For 18 films with (100) faces that contain oxygen, the mean nearest-neighbour distance and surface energy were calculated with MACE-MPA-0+D3(BJ) using MACE, and the results are collected in the table.

| crystal | crystal structure | film | mean nearest-neighbour distance (Å) | surface energy (J/m²) |
|---|---|---|---|---|
| MgGeO3(100) | C2/m | 18.5 Å | 1.82 | 0.59 |
| HfTiO4(100) | C2/m | 5.1 Å | 1.96 | 1.15 |
| CuBiSeO(100) | P4/nmm | 4.0 Å | 2.26 | 0.66 |
| La2Si3N4O3(100) | P-42_1m | 7.8 Å | 1.76 | 2.34 |
| HfO2(100) | P4_2/nmc | 3.6 Å | 1.99 | 1.25 |
| Mg5ZnO6(100) | C2/m | 19.2 Å | 2.10 | 1.17 |
| SiGeO4(100) | P-42_1m | 6.5 Å | 1.78 | 1.39 |
| SrCaTi2O6(100) | I-42m | 8.2 Å | 2.00 | 1.34 |
| CsCuO(100) | Cmcm | 11.8 Å | 2.20 | 0.35 |
| HfGeO4(100) | Cmmm | 16.5 Å | 1.92 | 1.06 |
| HfSiO4(100) | Pmn2_1 | 7.5 Å | 1.79 | 1.39 |
| Ga2O3(100) | C2/m | 17.9 Å | 1.88 | 0.73 |
| TiO2(100) | Pbcn | 6.8 Å | 1.85 | 1.47 |
| Sr2HfSnO6(100) | I4/m | 11.4 Å | 2.13 | 1.50 |
| LiGaO2(100) | Pna2_1 | 8.1 Å | 1.82 | 1.52 |
| Nb2O5(100) | C2/m | 13.0 Å | 1.89 | 0.93 |
| YCrO3(100) | Pnma | 5.5 Å | 1.99 | 1.76 |
| NbSi2BiO8(100) | I-4m2 | 10.3 Å | 1.74 | 0.68 |

Comparing the surface energy with the mean nearest-neighbour distance gave no clear pattern for the crystals in the table. CuBiSeO(100) gave the largest mean nearest-neighbour distance of all the crystals listed (2.26 Å), and NbSi2BiO8(100) gave the smallest mean nearest-neighbour distance (1.74 Å).